Calculated volume per atom, maximum zone-centre phonon frequency without LO shift and minimum optical phonon frequency of crystals that contain silicon

We calculate the volume per atom, maximum zone-centre phonon frequency without LO shift and minimum optical phonon frequency of 9 crystals that contain silicon with AM05, using VASP, and collect the values in the table below.

```
crystal,volume per atom (Å³),"max. phonon at Γ, no LO shift (cm⁻¹)",min. optical phonon at Γ (cm⁻¹)
ZrSiO4 (F-43m),23.43,1046.8,53
Si7Sn (P-43m),21.67,474.3,89
SiGe (P-6m2),21.27,461.9,70
Si7Ge (Pmm2),20.43,501.2,104
TiSi2 (fluorite),16.80,314.8,191
RuSi2 (fluorite),14.82,273.1,272
W2MoSi6 (C222),13.17,430.5,157
NbNi2Si2 (I4/mmm),12.64,554.9,166
CoSi2 (fluorite),12.43,349.6,346
```

Ranking the crystals by volume per atom and by minimum optical phonon frequency gives broadly opposite orders, with a larger volume per atom usually meaning a lower minimum optical phonon frequency. TiSi2 departs from this tendency: its volume per atom is larger than that of W2MoSi6 (16.80 Å³ against 13.17 Å³), yet its minimum optical phonon frequency is higher (191 cm⁻¹ against 157 cm⁻¹). CoSi2 marks the lower end of the volume per atom values with 12.43 Å³, and ZrSiO4 the upper end with 23.43 Å³.